Density of states near the Fermi level and Fermi velocity for a set of crystals of space group P3m1

We calculated the density of states near the Fermi level and Fermi velocity of 11 crystals of space group P3m1 with r2SCAN in GPAW, and the table summarizes the results. Before these calculations, the structures were relaxed with a different method, PBE. No calculation was needed for the mean atomic mass, since it follows from the formula.

```
crystal   DOS within 0.2 eV of the Fermi level (states/eV per atom)  mean atomic mass (u)  mean Fermi velocity (×10⁵ m/s)
GaBSbAs                                                       0.374                 69.30                            8.92
TaVC                                                          0.328                 81.30                            2.92
ZrHfCN                                                        0.288                 73.93                            5.52
TaMoN                                                         0.618                 96.97                            5.55
TaNbN                                                         0.395                 95.95                            6.40
AlFeSbN                                                       0.533                 54.65                            5.38
HfMoCN                                                        0.358                 75.11                            3.85
InAgAuPd                                                      0.323                131.52                            9.36
GaAuSe2                                                       0.231                106.16                            3.76
RuMoN2                                                        0.647                 56.26                            2.26
CuPtAsI                                                       0.562                115.11                            3.60
```

Looking at the Fermi velocity column, the largest value is 9.36 ×10⁵ m/s for InAgAuPd and the smallest is 2.26 ×10⁵ m/s for RuMoN2. Knowing the density of states near the Fermi level of a crystal in this table tells you little about its Fermi velocity. Compare TaVC and InAgAuPd. Their densities of states near the Fermi level are almost equal, 0.328 states/eV per atom and 0.323 states/eV per atom, while the Fermi velocity is 2.92 ×10⁵ m/s for TaVC and 9.36 ×10⁵ m/s for InAgAuPd.